The table below lists the shear modulus, lattice parameter c and Poisson's ratio of 6 crystals of space group P-42m, all calculated with PBE in GPAW 26.7.0.

```
crystal     shear modulus (GPa)   c (Å)  Poisson's ratio
Y4P2Se2S                   7.49  6.5397           0.4176
ZnCdHg2S4                 19.45  5.8426           0.3443
AlGaIn2As4                31.18  5.9764           0.2632
Si6GeSn                   52.06  5.6588           0.2194
Si2Ge5C                   55.40  5.3936           0.2244
SiGe5C2                   66.98  5.2458           0.2195
```

If you compare two crystals from the table, the one with the higher shear modulus usually has the lower Poisson's ratio. An example that breaks the trend is Si2Ge5C, which has a higher shear modulus than Si6GeSn (55.40 GPa and 52.06 GPa) but a Poisson's ratio that is higher (0.2244 and 0.2194). For the 3 crystals that contain germanium, the Poisson's ratio averages 0.2211, compared with 0.3417 for all the others.